# Table: density of states near the Fermi level and distance to the site's neighbours for point defects in crystals that contain tellurium

All values below come from LDA calculations in GPAW and give the density of states near the Fermi level and distance to the site's neighbours of 10 point defects in crystals that contain tellurium.

| crystal | crystal structure | defect | DOS within 0.4 eV of the Fermi level (states/eV per atom) | mean distance to neighbours (Å) |
|---|---|---|---|---|
| MnTe2 | Pa-3 | S-doped, cell of 24 atoms | 0.9 | 2.37 |
| Cu2TeSe | P3m1 | 11.1% Cl | 0.4 | 2.53 |
| W3MoTe4Se4 | Pm | 25% Br | 0.3 | 2.57 |
| PdTeSe | P3m1 | Cl-doped, cell of 27 atoms | 0.4 | 2.59 |
| W3MoTe6S2 | Pm | 16.7% Cl | 0.3 | 2.60 |
| InTe | I4/mmm | 6.25% P, +1% biaxial strain in the (001) plane | 0.4 | 2.81 |
| HfSnTeSe3 | P3m1 | 16.7% Cl | 0.3 | 2.83 |
| Nb2TeSe3 | P3m1 | 16.7% Sb, +1% biaxial strain in the (0001) plane | 0.8 | 2.84 |
| ZrTe2 | CdI2 type | 25% I, +1% biaxial strain in the (0001) plane | 0.5 | 2.94 |
| ZrSnTe4 | P-3m1 | 25% Bi | 0.6 | 3.05 |

Sorted by distance to the site's neighbours, the crystals show no clear pattern in density of states near the Fermi level.